## Gap between filled and empty levels and defect formation energy across sulfur vacancies in crystals that contain sulfur

We run PBE+D3 calculations in CP2K 2026.2 on 8 sulfur vacancies in crystals that contain sulfur and collect their gap between filled and empty levels and defect formation energy in the table below.

| crystal | crystal structure | defect | gap between filled and empty levels (eV) | defect formation energy (eV) |
|---|---|---|---|---|
| GeSeS | P3m1 | S vacancy (site 2 of 2), cell of 23 atoms | 0.0 | 1.0 |
| SiSnSe2S2 | Pm | S vacancy (next to 2 Si and 1 Sn), cell of 23 atoms | 0.3 | 1.3 |
| Sn4Se3S5 | Pm | S vacancy (site 5 of 5), cell of 23 atoms | 0.3 | 1.5 |
| Sn4SeS7 | Pm | S vacancy (site 6 of 7), cell of 23 atoms | 0.4 | 1.6 |
| Al2SeS | P-6m2 | S vacancy, +1.5% biaxial strain in the (0001) plane, cell of 31 atoms | 0.7 | 4.1 |
| Al4TeSe2S | P3m1 | S vacancy, cell of 31 atoms | 0.4 | 4.1 |
| MgS | rock salt | S vacancy, cell of 31 atoms | 1.4 | 4.5 |
| La2SO2 | P-3m1 | S vacancy, cell of 29 atoms | 0.4 | 5.1 |

The table shows a clear tendency. Crystals whose defect formation energy is higher mostly have a gap between filled and empty levels that is larger too. The S vacancy in La2SO2 breaks this: its defect formation energy is 5.1 eV against 4.1 eV for the S vacancy in Al2SeS, so it has the higher defect formation energy, yet its gap between filled and empty levels of 0.4 eV is smaller than the 0.7 eV of the S vacancy in Al2SeS. The S vacancy in MgS has the largest gap between filled and empty levels in the table, 1.4 eV, and the S vacancy in GeSeS has the smallest, 0.0 eV. Each defect is neutral, and we count its energy with atoms going to or coming from the pure elements.